# Formation energy and mean nearest-neighbour distance of crystals that contain vanadium

The table holds formation energy and mean nearest-neighbour distance for 16 crystals that contain vanadium. The values come from r2SCAN calculations run in the unnamed code. Unlike the other columns, the mean atomic mass needs no calculation beyond the formula.

| crystal | structure | formation energy (eV/atom) | mean nearest-neighbour distance (Å) | mean atomic mass (u) |
|---|---|---|---|---|
| ScNb2VB4 | Amm2 | -0.7042 | 2.0963 | 41 |
| NbV5Ni2 | P-4m2 | -0.1179 | 2.4056 | 58 |
| ZrTi2VSi6Ge2 | C222 | -0.4209 | 2.5642 | 46 |
| TaV2N3 | R32 | -1.3290 | 2.1004 | 54 |
| VMoSi2Ge2 | Aem2 | -0.2297 | 2.5983 | 58 |
| V7Mn | I4/mmm | -0.0375 | 2.5349 | 51 |
| ZrV6N7 | R-3 | -1.2448 | 1.9404 | 35 |
| VCoSi | Pnma | -0.5526 | 2.3148 | 46 |
| TiVMo2N4 | P3m1 | -0.9698 | 2.1138 | 43 |
| TaVSi4 | P6_222 | -0.4295 | 2.5254 | 57 |
| VAu4 | C2/m | -0.0917 | 2.8310 | 168 |
| VSi3 | I4/mmm | 0.1883 | 2.5376 | 34 |
| V2Pb3O7 | I4/mmm | -1.8860 | 2.1042 | 70 |
| NbVC | I-4m2 | -0.4015 | 2.0268 | 52 |
| VMoSi4 | Cmme | -0.4301 | 2.5539 | 43 |
| ZrNbV4 | Cm | 0.0215 | 2.6469 | 65 |

Where the mean nearest-neighbour distance is larger, the formation energy is mostly higher too. An exception: VCoSi, with mean nearest-neighbour distance 2.3148 Å, has a formation energy of -0.5526 eV/atom, while NbVC, with mean nearest-neighbour distance 2.0268 Å, has -0.4015 eV/atom. So VCoSi has the larger mean nearest-neighbour distance, but its formation energy is lower. Whether each of these crystals can be made is not shown by such calculations. Some of them exist only on paper.